The change in volume per atom and gap between filled and empty levels below were calculated for 19 arsenic-doped crystals that contain oxygen with r2SCAN, using the unnamed code.

```
crystal    crystal structure                      defect  change in volume (%)  gap between filled and empty levels (eV)
SiO2                P4_2/mnm  As-doped, cell of 24 atoms                 4.618                                       0.0
GaInO3                    Cm  As-doped, cell of 30 atoms                 6.761                                       0.0
CaO                rock salt  As-doped, cell of 32 atoms                 5.993                                       0.0
WO3                   P4/nmm  As-doped, cell of 32 atoms                -2.233                                       0.0
Bi2TeO2               I4/mmm  As-doped, cell of 25 atoms                -0.750                                       0.0
Sc4Se2SO3                 C2  As-doped, cell of 40 atoms                -0.036                                       0.0
AlAgO2              P6_3/mmc  As-doped, cell of 32 atoms                 3.622                                       0.3
ZnAlNO                Pmc2_1  As-doped, cell of 32 atoms                 5.079                                       0.3
BaZrO3      cubic perovskite  As-doped, cell of 40 atoms                 3.558                                       0.5
Ca2SnO4                 Pbam  As-doped, cell of 28 atoms                 6.402                                       0.6
BiFeO3                   R3c  As-doped, cell of 40 atoms                 3.410                                       0.7
Ta2O5                   Cmmm  As-doped, cell of 28 atoms                 5.276                                       0.8
TiO2                I4_1/amd  As-doped, cell of 30 atoms                 6.047                                       0.9
LaYGeO5                   Pc  As-doped, cell of 32 atoms                 5.592                                       0.9
Bi2SeO2               I4/mmm  As-doped, cell of 45 atoms                 0.138                                       1.1
HfO2                  P2_1/c  As-doped, cell of 24 atoms                 3.142                                       1.1
Y2O3                    Ia-3  As-doped, cell of 40 atoms                 2.630                                       1.1
Ti4Bi2O11               C2/m  As-doped, cell of 51 atoms                 0.241                                       2.6
KPH2O4                  Fdd2  As-doped, cell of 32 atoms                 2.036                                       5.6
```

The change in volume per atom does not follow the gap between filled and empty levels in any clear way. Of all entries, As-doped GaInO3 has the largest change in volume per atom (6.761 %) and As-doped WO3 the smallest (-2.233 %).